Calculated with HSE06 in the unnamed plane-wave code, the formation energy and density of 16 crystals that contain tin are collected in the table below.

| crystal | structure | formation energy (eV/atom) | density (g/cm³) |
|---|---|---|---|
| Ba2ZrSnO6 | P4/mmm | −2.84 | 6.7 |
| MoSnO4 | I4_1md | −1.75 | 6.6 |
| GeSnO4 | I4_1md | −1.64 | 6.6 |
| Pd3Sn | Cu3Au type | −0.68 | 11.4 |
| BeAg2SnS4 | I-4 | −0.54 | 4.6 |
| AgPd2Sn | P4/mmm | −0.46 | 10.8 |
| CdSn4Se5 | I4/m | −0.43 | 6.1 |
| CdAu2SnTe4 | I-42m | −0.25 | 7.1 |
| Cu5Au5Sn2 | P2 | −0.07 | 13.3 |
| Ag4Au4Sn | Imm2 | −0.06 | 13.6 |
| InAuSn | I4/mmm | −0.03 | 10.2 |
| SnSb | rock salt | 0.05 | 7.0 |
| SiSn | P3m1 | 0.15 | 4.5 |
| GeSnAs2 | I-42d | 0.17 | 5.6 |
| CoSn | NiAs type | 0.32 | 9.0 |
| Cr6GeSn | P-3m1 | 0.92 | 8.0 |

Density ranges from 4.5 g/cm³ for SiSn up to 13.6 g/cm³ for Ag4Au4Sn. There is no evident trend linking density to formation energy in the data below. Mean density: 11.1 g/cm³ for the 4 crystals that contain gold, 7.2 g/cm³ for all others.